# Computed Grüneisen parameter, heat capacity at 300 K and c-axis lattice thermal conductivity at 300 K of some crystals of three elements

Using VASP 6.6.1, the Grüneisen parameter, heat capacity at 300 K and c-axis lattice thermal conductivity at 300 K of 12 crystals of three elements were calculated with PBEsol. The results are set out in the table below.

```
crystal  structure  Grüneisen parameter at 300 K  isobaric heat capacity at 300 K (J/(K·mol of atoms))  c-axis lattice thermal conductivity at 300 K (W/(m K))
GaAlP2       I-42d                          0.52                                                  21.3                                                   39.45
InAgO2        R-3m                          1.05                                                  20.8                                                   23.93
CaMgS2      P4/mmm                          1.97                                                  23.6                                                    4.91
GaBAs2         R3m                          0.87                                                  21.2                                                   40.09
YVO4      I4_1/amd                          0.67                                                  18.6                                                   10.20
BAsO4          I-4                          0.44                                                  15.0                                                   31.74
Zn2BeS3       P3m1                          0.80                                                  21.4                                                   20.84
BaLiAs       P-6m2                          1.34                                                  23.5                                                    3.57
LiPN2        I-42d                          1.11                                                  14.6                                                   42.74
Rb2HgO2     I4/mmm                          1.45                                                  23.5                                                    2.54
Al3As2P       P3m1                          0.48                                                  21.7                                                   38.14
NaInSe2       R-3m                          1.46                                                  24.8                                                    1.03
```

There is a tendency for heat capacity at 300 K and c-axis lattice thermal conductivity at 300 K to run in opposite directions: a higher heat capacity at 300 K generally comes with a lower c-axis lattice thermal conductivity at 300 K. Not every pair fits, however. For Al3As2P and YVO4 the heat capacity at 300 K is 21.7 J/(K·mol of atoms) and 18.6 J/(K·mol of atoms), and the c-axis lattice thermal conductivity at 300 K is 38.14 W/(m K) and 10.20 W/(m K), so the higher heat capacity at 300 K here goes with the higher c-axis lattice thermal conductivity at 300 K. Averaged over the 3 crystals that contain phosphorus, the c-axis lattice thermal conductivity at 300 K is 40.11 W/(m K). Over the remaining crystals it is 15.43 W/(m K).